The isotopically pure lattice thermal conductivity at 300 K and Young's modulus of 8 crystals that contain sulfur are given in the table below. None of these values is measured: each was calculated with PET-OMAD-S+D3(BJ) in UPET.

```
crystal,"lattice thermal conductivity at 300 K, single isotopes (W/(m K))",Young's modulus (GPa)
ZnBeS2 (Pmc2_1),27.3,116.0
MgZn5S6 (Pmm2),19.8,77.4
Be2SeS (I-42d),89.6,144.8
Mg2Cd2TeS3 (R3m),3.1,41.1
MgZnHgS3 (P3m1),1.7,52.4
Zn5Te2Se2S (R3m),9.0,69.0
SrS (rock salt),13.2,86.2
Cd5Te2Se2S (R3m),2.4,37.1
```

Crystals whose Young's modulus is higher mostly turn out to have a higher isotopically pure lattice thermal conductivity at 300 K as well. MgZnHgS3 goes against this. Its Young's modulus is higher than that of Mg2Cd2TeS3 (52.4 GPa against 41.1 GPa), yet its isotopically pure lattice thermal conductivity at 300 K is lower (1.7 W/(m K) against 3.1 W/(m K)). The isotopically pure lattice thermal conductivity at 300 K is highest for Be2SeS, at 89.6 W/(m K), and lowest for MgZnHgS3, at 1.7 W/(m K). If the table is split into the 3 crystals that contain tellurium and the remainder, the mean isotopically pure lattice thermal conductivity at 300 K is 4.8 W/(m K) for the first group and 30.3 W/(m K) for the second.